## Crystals that contain chromium: formation energy and volume per atom

For 8 crystals that contain chromium, the formation energy and volume per atom were calculated with PBEsol in the unnamed plane-wave code, and the results are collected in the table.

```
crystal	formation energy (eV/atom)	volume per atom (Å³)
NaCr2CuF8 (Immm)	-2.325	12.4
Ti2NbCr2N5 (R3m)	-1.196	9.2
YCr2B6 (Immm)	-0.622	9.0
CrRu3Si4 (R3)	-0.614	12.6
V2CrRh5 (Imm2)	-0.302	13.0
CrAlMoC (P6_3mc)	-0.213	12.0
Cr2Pd3Pt5 (Pm)	-0.104	14.4
ZrCr2 (P6_3/mmc)	-0.020	14.6
```

There is a tendency for a higher formation energy to go with a larger volume per atom. YCr2B6 and NaCr2CuF8 go against this tendency. The formation energy of YCr2B6 is higher (-0.622 eV/atom against -2.325 eV/atom), while its volume per atom is smaller: 9.0 Å³ against 12.4 Å³. A similar formation energy does not guarantee a similar volume per atom. YCr2B6 (-0.622 eV/atom) and CrRu3Si4 (-0.614 eV/atom) are close in formation energy, yet their volume per atom is 9.0 Å³ and 12.6 Å³. Of the crystals in the table, ZrCr2 has the largest volume per atom at 14.6 Å³, and YCr2B6 has the smallest, at 9.0 Å³.